### Results for crystals of space group P4/mmm that contain oxygen: density of states near the Fermi level, formation energy and mean nearest-neighbour distance

The table below lists density of states near the Fermi level, formation energy and mean nearest-neighbour distance for 7 crystals of space group P4/mmm that contain oxygen. All values were calculated at the PBE level with CP2K 2026.2.

| crystal | DOS within 0.2 eV of the Fermi level (states/eV per atom) | formation energy (eV/atom) | mean nearest-neighbour distance (Å) |
|---|---|---|---|
| NaInO | 0.22 | -0.91 | 2.3200 |
| CaRhSO2 | 1.03 | -1.08 | 2.2320 |
| CaIrSO2 | 0.73 | -1.10 | 2.2286 |
| TiTaPb2O6 | 0.32 | -2.25 | 2.1527 |
| Ba2TiVO6 | 0.23 | -2.87 | 2.1608 |
| Ba2TiNbO6 | 0.22 | -2.97 | 2.2052 |
| Sr2TiTaO6 | 0.22 | -3.08 | 2.1409 |

In this table the mean nearest-neighbour distance is largest for NaInO and smallest for Sr2TiTaO6, with values of 2.3200 Å and 2.1409 Å. A higher formation energy mostly goes with a larger mean nearest-neighbour distance in this set. The tendency does not hold for TiTaPb2O6 compared with Ba2TiNbO6. With a higher formation energy (-2.25 eV/atom, against -2.97 eV/atom for Ba2TiNbO6), TiTaPb2O6 has a smaller mean nearest-neighbour distance, 2.1527 Å against 2.2052 Å.